# Density, minimum direct gap and mean nearest-neighbour distance of crystals that contain germanium

The density, minimum direct gap and mean nearest-neighbour distance of 15 crystals that contain germanium were calculated with WC in Quantum ESPRESSO 7.5, and the results are collected in the following table. Note that the column for the mean atomic mass comes from the formula alone and not from the calculations.

```json
[
  {"crystal": "GeO2", "structure": "Fd-3m", "density (g/cm³)": 2.77, "mean atomic mass (u)": 34.9, "minimum direct gap (eV)": 2.752, "mean nearest-neighbour distance (Å)": 1.7211},
  {"crystal": "Si5Ge", "structure": "P3m1", "density (g/cm³)": 2.87, "mean atomic mass (u)": 35.5, "minimum direct gap (eV)": 1.367, "mean nearest-neighbour distance (Å)": 2.3630},
  {"crystal": "Si3Ge", "structure": "P3m1", "density (g/cm³)": 3.15, "mean atomic mass (u)": 39.2, "minimum direct gap (eV)": 0.811, "mean nearest-neighbour distance (Å)": 2.3653},
  {"crystal": "TiGeN2O", "structure": "Cc", "density (g/cm³)": 3.53, "mean atomic mass (u)": 32.9, "minimum direct gap (eV)": 2.705, "mean nearest-neighbour distance (Å)": 1.8054},
  {"crystal": "K2BaGeO4", "structure": "I-4", "density (g/cm³)": 3.64, "mean atomic mass (u)": 44.0, "minimum direct gap (eV)": 3.007, "mean nearest-neighbour distance (Å)": 2.1066},
  {"crystal": "GeO2", "structure": "P4_12_12", "density (g/cm³)": 3.87, "mean atomic mass (u)": 34.9, "minimum direct gap (eV)": 3.532, "mean nearest-neighbour distance (Å)": 1.7428},
  {"crystal": "SiGe", "structure": "P3m1", "density (g/cm³)": 3.93, "mean atomic mass (u)": 50.4, "minimum direct gap (eV)": 0.435, "mean nearest-neighbour distance (Å)": 2.3924},
  {"crystal": "SiGe", "structure": "wurtzite", "density (g/cm³)": 3.94, "mean atomic mass (u)": 50.4, "minimum direct gap (eV)": 0.385, "mean nearest-neighbour distance (Å)": 2.3941},
  {"crystal": "Mg2GeO4", "structure": "spinel", "density (g/cm³)": 4.35, "mean atomic mass (u)": 26.5, "minimum direct gap (eV)": 3.206, "mean nearest-neighbour distance (Å)": 1.8697},
  {"crystal": "Li2MoGeO6", "structure": "R-3", "density (g/cm³)": 4.84, "mean atomic mass (u)": 27.8, "minimum direct gap (eV)": 2.565, "mean nearest-neighbour distance (Å)": 1.9102},
  {"crystal": "TiGeO3", "structure": "cubic perovskite", "density (g/cm³)": 4.93, "mean atomic mass (u)": 33.7, "minimum direct gap (eV)": 2.083, "mean nearest-neighbour distance (Å)": 2.0806},
  {"crystal": "K2GePbO4", "structure": "C2", "density (g/cm³)": 5.01, "mean atomic mass (u)": 52.8, "minimum direct gap (eV)": 2.985, "mean nearest-neighbour distance (Å)": 2.0768},
  {"crystal": "TiGe2SnO6", "structure": "P4mm", "density (g/cm³)": 5.26, "mean atomic mass (u)": 40.8, "minimum direct gap (eV)": 2.427, "mean nearest-neighbour distance (Å)": 1.9751},
  {"crystal": "GeTe", "structure": "R3m", "density (g/cm³)": 6.34, "mean atomic mass (u)": 100.1, "minimum direct gap (eV)": 0.531, "mean nearest-neighbour distance (Å)": 2.8296},
  {"crystal": "Ge3N4", "structure": "Fd-3m", "density (g/cm³)": 6.49, "mean atomic mass (u)": 39.1, "minimum direct gap (eV)": 2.106, "mean nearest-neighbour distance (Å)": 1.9288}
]
```

The mean nearest-neighbour distance and the minimum direct gap tend to move in opposite directions: where the mean nearest-neighbour distance is larger, the minimum direct gap is usually smaller. A case that runs against it is K2BaGeO4, whose mean nearest-neighbour distance of 2.1066 Å exceeds the 1.9102 Å of Li2MoGeO6, while its minimum direct gap of 3.007 eV is larger than the value for Li2MoGeO6, 2.565 eV. Likewise, Mg2GeO4 has a larger mean nearest-neighbour distance than GeO2 (Fd-3m) (1.8697 Å versus 1.7211 Å), but its minimum direct gap is larger, with 3.206 eV for Mg2GeO4 compared with 2.752 eV for GeO2 (Fd-3m). Of all the crystals in the table, GeO2 (P4_12_12) has the largest minimum direct gap, 3.532 eV, and SiGe (wurtzite) the smallest, 0.385 eV. The 9 crystals that contain oxygen have a mean minimum direct gap of 2.807 eV, while the others average 0.939 eV.